The values in the table are computed ones: the density, effective hole mass and band gap of 6 crystals that contain lanthanum, from MS2 runs in VASP.

| crystal | structure | density (g/cm³) | hole mass (mₑ) | band gap (eV) |
|---|---|---|---|---|
| LaScO3 | R-3c | 5.8 | 0.9 | 4.55 |
| KLaZr2O6 | I-42m | 5.5 | 1.3 | 4.01 |
| LaYO3 | R-3c | 6.0 | 1.0 | 4.73 |
| LaLuO3 | R-3c | 8.2 | 1.0 | 4.18 |
| LaYH6O6 | P-6 | 4.2 | 1.1 | 4.06 |
| LaScO3 | P-6m2 | 4.1 | 1.5 | 1.75 |

A smaller effective hole mass is usually found in the crystals with a larger band gap, although not in every case. An example that breaks the trend is LaYO3, which has a larger band gap than LaScO3 (R-3c) (4.73 eV and 4.55 eV) but an effective hole mass that is larger (1.0 mₑ and 0.9 mₑ). The largest effective hole mass belongs to LaScO3 (P-6m2) (1.5 mₑ), the smallest effective hole mass to LaScO3 (R-3c) (0.9 mₑ).